Calculated values, r2SCAN in VASP 6.6.1: mean nearest-neighbour distance and minimum direct gap for 15 crystals that contain tin, one row per crystal. The mean atomic mass is fixed by the formula, so it is not part of the calculated results.

```
crystal             mean nearest-neighbour distance (Å)  mean atomic mass (u)  minimum direct gap (eV)
SnSiO4 (Pmma)                                     1.705                    35                      3.1
Si2SnN4 (P2_1/m)                                  1.767                    33                      2.8
SiGeSn2O8 (Imm2)                                  1.858                    39                      2.5
ZrTiSn2O6 (Amm2)                                  1.965                    47                      2.2
ZnSnO2 (Imma)                                     2.055                    54                      2.2
BaSnO3 (R-3)                                      2.178                    61                      3.8
HfSnPb2O6 (P4/mmm)                                2.211                    81                      3.0
BaZr2SnO6 (I-42m)                                 2.221                    53                      3.0
BaSnO2 (P4mm)                                     2.324                    72                      1.5
PtSnSeS3 (Ima2)                                   2.447                    81                      1.0
Sn3As4 (P-43m)                                    2.653                    94                      0.8
CsSnP (P4/nmm)                                    2.731                    94                      1.2
Mg3SnPb2Se6 (C2/m)                                2.840                    90                      1.1
SnPb7Se4S4 (Cmmm)                                 3.001                   126                      0.2
CsSnI3 (Cmcm)                                     3.338                   126                      2.1
```

Of all rows, CsSnI3 shows the largest mean nearest-neighbour distance, at 3.338 Å. The smallest mean nearest-neighbour distance belongs to SnSiO4, at 1.705 Å. On the whole the mean nearest-neighbour distance goes up with the mean atomic mass, with some exceptions. One exception is BaSnO3: its mean atomic mass is higher than that of BaZr2SnO6 (61 u against 53 u), yet its mean nearest-neighbour distance is smaller (2.178 Å against 2.221 Å).